### Films with (11-20) faces that contain sulfur: electron affinity and minimum direct gap

The table gives electron affinity and minimum direct gap for 10 films with (11-20) faces that contain sulfur, calculated with HSE06@PBE in GPAW. The crystal structures were relaxed beforehand with PBEsol.

| crystal | crystal structure | film | electron affinity (eV) | minimum direct gap (eV) |
|---|---|---|---|---|
| Pb2SeS(11-20) | R-3m | 8.5 Å | 3.27 | 1.8 |
| Al2CS(11-20) | R3m | 6.9 Å | 3.44 | 2.1 |
| CdHgS2(11-20) | R3m | 4.1 Å | 3.83 | 2.5 |
| Zn4TeSe2S(11-20) | P3m1 | 10.0 Å | 3.31 | 2.5 |
| Cd2SeS(11-20) | R3m | 4.2 Å | 3.58 | 2.8 |
| Zn3HgS4(11-20) | P3m1 | 7.7 Å | 3.74 | 2.9 |
| CdS(11-20) | wurtzite | 6.2 Å | 3.76 | 3.0 |
| CdPbS2(11-20) | R-3m | 4.0 Å | 2.88 | 3.1 |
| MgZnCd2S4(11-20) | P3m1 | 8.0 Å | 3.58 | 3.3 |
| CaPbS2(11-20) | R-3m | 4.1 Å | 2.12 | 3.4 |

The table shows no clear tendency connecting electron affinity with minimum direct gap. CaPbS2(11-20) has the largest minimum direct gap in the table, 3.4 eV. The smallest belongs to Pb2SeS(11-20), with 1.8 eV.